# Log entry: degree of spin polarisation near the Fermi level and net spin moment per atom of crystals that contain iron

I calculated the degree of spin polarisation near the Fermi level and net spin moment per atom of 6 crystals that contain iron with PBEsol in FLEUR, and the table below lists the results. I used structures relaxed beforehand with r2SCAN. The mean atomic mass is not a result of the calculations. It follows from the formula.

| crystal | structure | mean atomic mass (u) | degree of spin polarisation (%) | net moment per atom (μB) |
|---|---|---|---|---|
| RbFeCl3 | P6_3/mmc | 50 | 100 | 0.8 |
| BiFeO3 | cubic perovskite | 63 | 57 | 0.6 |
| BiFeO3 | R3c | 63 | 49 | 0.9 |
| Fe2RuSn | F-43m | 83 | 47 | 1.3 |
| AlFe6Si | R-3m | 49 | 30 | 1.4 |
| MnFePt6 | P4/mmm | 160 | 3 | 1.1 |

Crystals with a larger net spin moment per atom mostly have a lower degree of spin polarisation near the Fermi level, though not in every case. I note RbFeCl3 as an exception. Against BiFeO3 (cubic perovskite), it has the larger net spin moment per atom (0.8 μB against 0.6 μB), while its degree of spin polarisation near the Fermi level is higher (100 % against 57 %).